# Debye temperature, elastic constant C44 and elastic constant C11 of crystals that contain copper

The table lists Debye temperature, elastic constant C44 and elastic constant C11 for 11 crystals that contain copper, calculated with PET-OMat-S in UPET.

| crystal | structure | elastic Debye temperature (K) | C44 (GPa) | C11 (GPa) |
|---|---|---|---|---|
| Co2Cu2N | P4/mmm | 429 | 64.40 | 291 |
| CaCuO2 | P4/mmm | 534 | 35.44 | 284 |
| Co3Cu | P-3m1 | 436 | 61.57 | 284 |
| CoCu | P-3m1 | 405 | 51.67 | 274 |
| CoCu3 | P6_3/mmc | 363 | 49.10 | 230 |
| CoCu2Ag | P4/mmm | 314 | 64.96 | 216 |
| AlCoCu | P3m1 | 405 | 54.45 | 209 |
| NiCuTe2 | P-3m1 | 206 | 19.60 | 121 |
| Cu2PbS2 | I4/mmm | 152 | 3.65 | 106 |
| Cu2AuSn3 | P-3m1 | 203 | 30.93 | 101 |
| MgCuS2 | P-4m2 | 235 | 13.98 | 94 |

CaCuO2 has the highest Debye temperature, 534 K. Cu2PbS2 has the lowest, 152 K. As a rule, the elastic constant C11 is higher in crystals whose Debye temperature is higher. MgCuS2 and Cu2PbS2 break the pattern. Debye temperature: 235 K for MgCuS2, 152 K for Cu2PbS2. Elastic constant C11: 94 GPa for MgCuS2, 106 GPa for Cu2PbS2, so the elastic constant C11 of MgCuS2 is lower.